Computed volume per atom and minimum optical phonon frequency for crystals of space group P4/mmm that contain oxygen

For 9 crystals of space group P4/mmm that contain oxygen I ran PBE calculations in the unnamed code to get the volume per atom and minimum optical phonon frequency. The values are in the table. Mean atomic masses follow from the formulas alone.

| crystal | volume per atom (Å³) | min. optical phonon at Γ (cm⁻¹) | mean atomic mass (u) |
|---|---|---|---|
| LiInO | 13.8 | 78.35 | 45.92 |
| Sr2HfPbO6 | 14.9 | -87.24 | 65.69 |
| CaHfAl2O6 | 10.0 | -209.04 | 36.85 |
| Sr2TaBiO6 | 15.6 | -212.40 | 66.12 |
| SrHfAl2O6 | 10.2 | -212.72 | 41.61 |
| MgHfAl2O6 | 9.7 | -219.88 | 35.28 |
| ZrHfGe2O6 | 14.0 | -228.12 | 51.10 |
| Mg2ZrHfO6 | 13.7 | -252.84 | 41.43 |
| Ba2TiPbO6 | 14.7 | -318.46 | 62.57 |

LiInO has the highest minimum optical phonon frequency in the table (78.35 cm⁻¹), and Ba2TiPbO6 has the lowest minimum optical phonon frequency (-318.46 cm⁻¹). The minimum optical phonon frequency does not follow the mean atomic mass in any obvious way here. Going down the group in the series MgHfAl2O6 -219.88 cm⁻¹, CaHfAl2O6 -209.04 cm⁻¹, SrHfAl2O6 -212.72 cm⁻¹, the minimum optical phonon frequency neither rises nor falls all the way. I expect the PBE volumes to be slightly too large and the densities slightly too low. Reading the phonon table, keep in mind that I give imaginary frequencies with a minus sign. Each of these means the structure is not stable in the form I computed.